For 11 crystals that contain magnesium, the effective electron mass and band gap were calculated with PBE in the unnamed plane-wave code. The results follow. Mean atomic masses are taken from the formulas, not from the calculations.

| crystal | structure | electron mass (mₑ) | mean atomic mass (u) | band gap (eV) |
|---|---|---|---|---|
| MgHfO3 | Cm | 1.589 | 50.2 | 3.67 |
| YMgScO4 | Aem2 | 1.135 | 31.7 | 3.64 |
| Mg4HgO5 | R-3m | 0.369 | 37.8 | 1.26 |
| Mg2SiSnO6 | R3 | 0.366 | 29.1 | 3.42 |
| Mg4Sb2O9 | P-3c1 | 0.336 | 32.3 | 2.71 |
| Mg2SiGeSn2O10 | Cm | 0.307 | 34.2 | 1.84 |
| MgGe2O5 | Cmcm | 0.287 | 31.2 | 2.15 |
| Mg3Al2N4 | C2/c | 0.262 | 20.3 | 2.67 |
| Mg4Cd3O7 | R-3m | 0.233 | 39.0 | 0.75 |
| Mg4Si3SnN8 | P3m1 | 0.226 | 25.8 | 0.78 |
| MgCdTe2 | P-4m2 | 0.122 | 98.0 | 1.38 |

The effective electron mass ranges from 0.122 mₑ for MgCdTe2 to 1.589 mₑ for MgHfO3. A larger band gap generally goes with a larger effective electron mass. An exception is Mg3Al2N4. With a larger band gap than Mg4HgO5 (2.67 eV and 1.26 eV), it has the smaller effective electron mass (0.262 mₑ and 0.369 mₑ).